The substitution energy and change in volume per atom shown here for 7 oxygen-doped crystals were not measured but calculated, with PBEsol as implemented in Quantum ESPRESSO.

```
crystal  crystal structure                     defect  substitution energy (eV)  change in volume (%)
AlN              rock salt  O-doped, cell of 32 atoms                     1.029                  2.01
Ti4NbN5               C2/m  O-doped, cell of 30 atoms                    -1.418                  0.31
HfN              rock salt  O-doped, cell of 32 atoms                    -0.908                  0.16
Hf4CN3                R-3m  O-doped, cell of 32 atoms                    -1.119                  0.12
Hf3NbN4              Pm-3m  O-doped, cell of 32 atoms                    -0.941                  0.03
ZrN              NiAs type  O-doped, cell of 36 atoms                    -1.605                 -0.10
ScN              rock salt  O-doped, cell of 32 atoms                    -3.111                 -0.36
```

On the whole, the change in volume per atom increased with the substitution energy, so that crystals with a higher substitution energy mostly had a larger change in volume per atom. A comparison of O-doped Hf3NbN4 and O-doped Ti4NbN5 gave a contrary result: O-doped Hf3NbN4 had a higher substitution energy (-0.941 eV, against -1.418 eV for O-doped Ti4NbN5), but its change in volume per atom was smaller (0.03 %, against 0.31 %). The substitution energy was highest for O-doped AlN, at 1.029 eV, and lowest for O-doped ScN, at -3.111 eV.

Defect energies were computed for the neutral state, taking the pure elements as the reference for atoms added or removed.